Each row of the table is one of 12 crystals of the Cu3Au type, and the columns give the Poisson's ratio and lattice parameter a. These numbers were not measured but calculated, with PBE in GPAW 26.7.0.

| crystal | Poisson's ratio | a (Å) |
|---|---|---|
| NbRh3 | 0.255 | 3.8962 |
| MnNi3 | 0.274 | 3.5665 |
| NbCo3 | 0.264 | 3.6345 |
| Rh3Ge | 0.377 | 3.8532 |
| MnPd3 | 0.331 | 3.9221 |
| LaPb3 | 0.318 | 4.9690 |
| AlCu3 | 0.346 | 3.6983 |
| TaIr3 | 0.235 | 3.9201 |
| MnPt3 | 0.320 | 3.9273 |
| YZr3 | 0.332 | 4.6276 |
| MnZn3 | 0.273 | 3.8099 |
| TaCo3 | 0.261 | 3.6402 |

It is natural to ask whether the lattice parameter a and the Poisson's ratio are linked. For the crystals in this table, there is no clear sign that they are. The crystal with the highest Poisson's ratio is Rh3Ge (0.377), and the one with the lowest Poisson's ratio is TaIr3 (0.235).